Each of the 11 vanadium-doped crystals in the table has its distance to the site's neighbours, gap between filled and empty levels and substitution energy listed, as calculated with PBE in the unnamed plane-wave code.

\begin{tabular}{lrrrrr}
\hline
crystal & crystal structure & defect & mean distance to neighbours (Å) & gap between filled and empty levels (eV) & substitution energy (eV) \\
\hline
WMoO6 & P4mm & V-doped, cell of 32 atoms & 1.8273 & 0.00 & 0.67 \\
Zr3HfO8 & Pmm2 & V-doped, cell of 48 atoms & 1.8537 & 0.41 & 3.71 \\
Si2GeN4 & Cc & V-doped, cell of 28 atoms & 1.8748 & 0.42 & 1.40 \\
GeO2 & C2/m & V-doped, cell of 36 atoms & 1.8858 & 0.00 & -2.75 \\
Ba4Ti2PtO10 & Cmce & V-doped, cell of 34 atoms & 1.9225 & 0.31 & 2.14 \\
BaSr2Ti3O9 & P-3m1 & V-doped, cell of 45 atoms & 1.9410 & 0.00 & 2.26 \\
GeSnO4 & Cmmm & V-doped, cell of 24 atoms & 1.9584 & 0.41 & -2.32 \\
ZrHfTi2O8 & Pmm2 & V-doped, cell of 24 atoms & 1.9630 & 0.06 & 2.47 \\
HfSnO4 & I4\_1/amd & V-doped, cell of 24 atoms & 2.2036 & 0.26 & 4.91 \\
WS2 & – & V-doped, sheet, cell of 36 atoms & 2.3700 & 0.00 & 0.04 \\
Pt4Se7S & – & V-doped, sheet, cell of 24 atoms & 2.5427 & 0.56 & -0.37 \\
\hline
\end{tabular}

V-doped HfSnO4 tops the table in substitution energy with 4.91 eV, while V-doped GeO2 comes last with −2.75 eV. The distances to the site's neighbours do not follow the substitution energies in any recognisable pattern. A mean substitution energy of 3.70 eV holds for the 3 crystals that contain hafnium, compared with 0.13 eV for the others. Here the defects carry no charge, and their energies refer to exchange of atoms with the pure elements.